For 9 crystals of three elements, the density, formation energy and mean nearest-neighbour distance given here come from r2SCAN+rVV10 calculations run in the unnamed code. The mean atomic mass needs no calculation of the crystal and is derived from the formula alone.

| crystal | density (g/cm³) | mean atomic mass (u) | formation energy (eV/atom) | mean nearest-neighbour distance (Å) |
|---|---|---|---|---|
| LuTaO4 (Pc) | 9.70 | 70 | -3.5551 | 1.9506 |
| MgHfO3 (R3c) | 7.39 | 50 | -3.4880 | 2.0297 |
| NaBiO3 (R-3) | 6.61 | 56 | -1.3235 | 2.1376 |
| Ge2Sb2O5 (P-3m1) | 5.99 | 52 | -0.7043 | 2.2799 |
| FeNiSi4 (R-3m) | 4.95 | 38 | -0.3011 | 2.2925 |
| Cr3Fe3Ir2 (P-6m2) | 12.81 | 88 | 0.2510 | 2.4527 |
| Al5CoPd3 (Imm2) | 6.81 | 57 | -0.5859 | 2.4961 |
| NiCu2Sn (Heusler) | 9.48 | 76 | 0.0536 | 2.5871 |
| Sn2SeS3 (P-3m1) | 4.77 | 69 | -0.5553 | 2.5987 |

The formation energy ranges from -3.5551 eV/atom for LuTaO4 to 0.2510 eV/atom for Cr3Fe3Ir2. A larger mean nearest-neighbour distance generally goes with a higher formation energy across these crystals. Compare Sn2SeS3 with Cr3Fe3Ir2: the mean nearest-neighbour distance is 2.5987 Å against 2.4527 Å, while the formation energy is -0.5553 eV/atom against 0.2510 eV/atom, so the formation energy of Sn2SeS3 is lower despite its larger mean nearest-neighbour distance. Al5CoPd3 is also an exception: its mean nearest-neighbour distance of 2.4961 Å is larger than the 2.2925 Å of FeNiSi4, yet its formation energy of -0.5859 eV/atom is lower than that of FeNiSi4 (-0.3011 eV/atom). The 4 crystals that contain oxygen have a mean formation energy of -2.2677 eV/atom, the others one of -0.2275 eV/atom.